## Computed mean nearest-neighbour distance, formation energy and density across crystals of space group Cmmm

For 13 crystals of space group Cmmm we calculated the mean nearest-neighbour distance, formation energy and density with r2SCAN in GPAW, and the results are in the table below.

```json
[
  {"crystal": "Zr3HfN4", "mean nearest-neighbour distance (Å)": 2.2686, "formation energy (eV/atom)": -1.9396, "density (g/cm³)": 8.85},
  {"crystal": "Ti2CN", "mean nearest-neighbour distance (Å)": 2.1252, "formation energy (eV/atom)": -1.5151, "density (g/cm³)": 5.14},
  {"crystal": "CsAsCl4", "mean nearest-neighbour distance (Å)": 2.6323, "formation energy (eV/atom)": -1.1742, "density (g/cm³)": 2.79},
  {"crystal": "Rb2PbPBr", "mean nearest-neighbour distance (Å)": 3.0422, "formation energy (eV/atom)": -0.7333, "density (g/cm³)": 4.17},
  {"crystal": "K2PbPBr", "mean nearest-neighbour distance (Å)": 2.9828, "formation energy (eV/atom)": -0.7326, "density (g/cm³)": 3.72},
  {"crystal": "CaCuPt4", "mean nearest-neighbour distance (Å)": 2.6796, "formation energy (eV/atom)": -0.5342, "density (g/cm³)": 13.96},
  {"crystal": "NbSi", "mean nearest-neighbour distance (Å)": 2.5925, "formation energy (eV/atom)": -0.3351, "density (g/cm³)": 6.39},
  {"crystal": "CoNi4PdSi12", "mean nearest-neighbour distance (Å)": 2.3324, "formation energy (eV/atom)": -0.3253, "density (g/cm³)": 5.06},
  {"crystal": "AlAu", "mean nearest-neighbour distance (Å)": 2.6447, "formation energy (eV/atom)": -0.2606, "density (g/cm³)": 10.88},
  {"crystal": "GaIn3", "mean nearest-neighbour distance (Å)": 3.1322, "formation energy (eV/atom)": 0.0598, "density (g/cm³)": 7.15},
  {"crystal": "NbAl3C4", "mean nearest-neighbour distance (Å)": 2.1482, "formation energy (eV/atom)": 0.1437, "density (g/cm³)": 4.56},
  {"crystal": "Cu2SnSb", "mean nearest-neighbour distance (Å)": 2.9256, "formation energy (eV/atom)": 0.3430, "density (g/cm³)": 8.11},
  {"crystal": "NbSi3C4", "mean nearest-neighbour distance (Å)": 2.0452, "formation energy (eV/atom)": 0.4194, "density (g/cm³)": 5.06}
]
```

For these crystals, knowing the formation energy tells you little about the density.

Not every crystal in this list is necessarily one that can be made, since calculations of this kind don't show that, and some exist only on paper.